## Table of minimum optical phonon frequency, volume per atom and band gap for crystals that contain aluminium

Calculations with LDA in CP2K were carried out for 13 crystals that contain aluminium, and the resulting minimum optical phonon frequency, volume per atom and band gap are collected in the table.

```
crystal,min. optical phonon at Γ (cm⁻¹),volume per atom (Å³),band gap (eV)
Al2GaInN4 (P-4m2),119.7,11.577,1.9
Al3InAs4 (P-4m2),57.4,23.538,1.3
Al3SbAs2 (I-4m2),71.8,24.245,1.2
Al2GaAs3 (P3m1),61.2,22.289,1.1
Al3BiAsP (Imm2),59.0,23.987,0.8
AlGaB2P4 (P-42m),151.6,15.269,0.6
ScAlN2 (P4/mmm),201.7,9.679,0.5
AlBAs2 (R3m),89.4,17.678,0.4
TiAlCo2 (P4/mmm),199.2,11.601,0.0
Al2Ga (CdI2 type),60.4,16.035,0.0
Al4AsN3 (P-43m),194.8,12.666,0.0
Al3S2 (R32),98.6,23.351,0.0
Al3In (I4/mmm),119.0,18.141,0.0
```

A higher minimum optical phonon frequency mostly goes together with a smaller volume per atom in this table. A counterexample is given by Al3S2 and Al2Ga. Although Al3S2 has the higher minimum optical phonon frequency (98.6 cm⁻¹ against 60.4 cm⁻¹), a larger volume per atom is obtained for it (23.351 Å³ against 16.035 Å³).

Similar minimum optical phonon frequency does not mean similar volume per atom here: Al2GaAs3 and Al2Ga are at 61.2 cm⁻¹ and 60.4 cm⁻¹ in minimum optical phonon frequency, but at 22.289 Å³ and 16.035 Å³ in volume per atom. The 3 crystals that contain nitrogen have a mean volume per atom of 11.307 Å³. For the remaining crystals it is 19.613 Å³.